The table below gives the maximum atomic spin moment and gap between filled and empty levels of 14 hydrogen interstitials, calculated with PBE in SIESTA.

| crystal | crystal structure | defect | max. spin moment of an atom (μB) | gap between filled and empty levels (eV) |
|---|---|---|---|---|
| Si2CN4 | Aea2 | H interstitial, cell of 29 atoms | 0.55 | 0.69 |
| Zn2SeS | R3m | H interstitial, cell of 29 atoms | 0.31 | 0.00 |
| Cs3Sb2Br9 | P-3m1 | H interstitial, cell of 29 atoms | 0.61 | 0.36 |
| Li2VAlO4 | P2/m | H interstitial, cell of 33 atoms | 2.08 | 0.00 |
| TaNbO5 | Pm | H interstitial, cell of 29 atoms | 0.89 | 1.46 |
| InHF2 | P4/mmm | H interstitial, cell of 33 atoms | 0.91 | 0.74 |
| ZrO2 | fluorite | H interstitial, cell of 25 atoms | 0.60 | 1.48 |
| AlSb | zinc blende | H interstitial, cell of 33 atoms | 0.35 | 0.00 |
| Zr2HfTiO8 | Pm | H interstitial, cell of 25 atoms | 0.36 | 1.07 |
| Al2O3 | R-3c | H interstitial, cell of 41 atoms | 0.43 | 1.93 |
| WO3 | P4/nmm | H interstitial, cell of 33 atoms | 0.87 | 0.20 |
| ZrHfSi2O8 | I-4m2 | H interstitial, cell of 37 atoms | 0.41 | 0.00 |
| Cs4PtIrF12 | P-3m1 | H interstitial, cell of 37 atoms | 0.51 | 0.00 |
| LiAgCl2 | Pmn2_1 | H interstitial, +0.5% biaxial strain in the (001) plane, cell of 33 atoms | 0.22 | 0.22 |

The gap between filled and empty levels does not follow the maximum atomic spin moment in any clear way across this set. Taking only the 7 crystals that contain oxygen, the gap between filled and empty levels averages 0.88 eV. The remaining crystals average 0.29 eV. Compare the H interstitial in Cs3Sb2Br9 (maximum atomic spin moment 0.61 μB, gap between filled and empty levels 0.36 eV) with the H interstitial in ZrO2 (maximum atomic spin moment 0.60 μB, gap between filled and empty levels 1.48 eV): the first property is nearly equal, the second is not.